Survey of gap between filled and empty levels and pair interaction energy across point defects in crystals that contain oxygen

The table below gives the gap between filled and empty levels and pair interaction energy of 12 point defects in crystals that contain oxygen, calculated with PBEsol in the unnamed plane-wave code.

```
crystal   crystal structure                                       defect  gap between filled and empty levels (eV)  pair interaction energy, negative for attraction (eV)
BeO                wurtzite    close pair of P dopants, cell of 32 atoms                                       2.7                                                  -4.61
BaO2                 I4/mmm    close pair of B dopants, cell of 24 atoms                                       0.1                                                   4.68
ScInCdO4                R3m   middle pair of N dopants, cell of 28 atoms                                       0.3                                                   0.11
Mg2GeO4              spinel     far pair of Cd dopants, cell of 56 atoms                                       2.1                                                   0.05
Ca2Ta2O7              Fd-3m   middle pair of S dopants, cell of 44 atoms                                       1.4                                                  -2.05
Y2TaNbO8                 C2   middle pair of N dopants, cell of 24 atoms                                       0.4                                                  -0.18
LuVO4                I4_1/a  middle pair of Se dopants, cell of 24 atoms                                       1.3                                                  -1.29
LiC2O2                 C2/m   middle pair of P dopants, cell of 50 atoms                                       1.9                                                  -1.44
Y3TaO7                 Cmcm     far pair of La dopants, cell of 44 atoms                                       3.6                                                  -0.03
LuYTa2O8                 C2   middle pair of N dopants, cell of 24 atoms                                       0.3                                                   0.04
GaAgO2                 R-3m     far pair of Al dopants, cell of 52 atoms                                       0.8                                                   0.00
MgSiO3                 Pnma  middle pair of Se dopants, cell of 40 atoms                                       2.6                                                  -3.22
```

- At 4.68 eV, the pair interaction energy of BaO2 (close pair of B dopants) exceeds that of every other entry, and at -4.61 eV, the pair interaction energy of BeO (close pair of P dopants) is below all the rest.
- As a rule, though not without exceptions, the crystals with a larger gap between filled and empty levels are those with a lower pair interaction energy.
- An exception is Mg2GeO4 (far pair of Cd dopants) compared with Y2TaNbO8 (middle pair of N dopants): although the gap between filled and empty levels of Mg2GeO4 (far pair of Cd dopants) is larger (2.1 eV against 0.4 eV), its pair interaction energy is higher (0.05 eV against -0.18 eV).